Below are the volume per atom and band gap of 20 crystals of space group C2/m. We calculated them with vdW-DF-C09, using SIESTA. Unlike the other values, the mean atomic mass is simply worked out from the formula.

| crystal | volume per atom (Å³) | mean atomic mass (u) | band gap (eV) |
|---|---|---|---|
| NaN3 | 13.776 | 16 | 3.9 |
| Zr2Al2O7 | 12.193 | 32 | 3.4 |
| LuNbO4 | 14.762 | 55 | 3.1 |
| K4AgAuSb2 | 31.684 | 88 | 1.1 |
| ZrHf2S6 | 21.420 | 71 | 0.6 |
| SiGePb2O8 | 11.510 | 54 | 0.3 |
| ZrHf2Se6 | 24.474 | 102 | 0.2 |
| HfNb2MoC4 | 11.158 | 64 | 0.0 |
| BiSbTe4 | 32.375 | 140 | 0.0 |
| HfPtSe4 | 22.556 | 115 | 0.0 |
| HgMo4Pb | 17.344 | 132 | 0.0 |
| Pt2RhTe6 | 24.763 | 140 | 0.0 |
| CdSn3Se4 | 26.374 | 98 | 0.0 |
| TiPtSe2S2 | 19.927 | 78 | 0.0 |
| NbMoS4 | 18.061 | 53 | 0.0 |
| HfPtSe2S2 | 21.125 | 99 | 0.0 |
| ZrPtSe2S2 | 21.131 | 85 | 0.0 |
| AlBP2 | 15.301 | 25 | 0.0 |
| AlBAs2 | 17.801 | 47 | 0.0 |
| AlBSb2 | 22.595 | 70 | 0.0 |

Here volume per atom and mean atomic mass mostly rise together. A larger volume per atom usually comes with a higher mean atomic mass. AlBSb2 and HgMo4Pb break the pattern. With 22.595 Å³ against 17.344 Å³, AlBSb2 has the larger volume per atom. Its mean atomic mass of 70 u is lower than the 132 u of HgMo4Pb. Another counter-example is AlBP2 compared with HfNb2MoC4. The larger volume per atom belongs to AlBP2, with 15.301 Å³ against 11.158 Å³. Even so, AlBP2 has a mean atomic mass of 25 u, which is lower than the 64 u of HfNb2MoC4. The series AlBP2 15.301 Å³, AlBAs2 17.801 Å³, AlBSb2 22.595 Å³ changes one element at a time, down a single group. The volume per atom grows steadily along it. The mean volume per atom is 28.885 Å³ for the 3 crystals that contain antimony, and 18.452 Å³ for the rest. The largest volume per atom belongs to BiSbTe4, with 32.375 Å³. The smallest volume per atom belongs to HfNb2MoC4, with 11.158 Å³.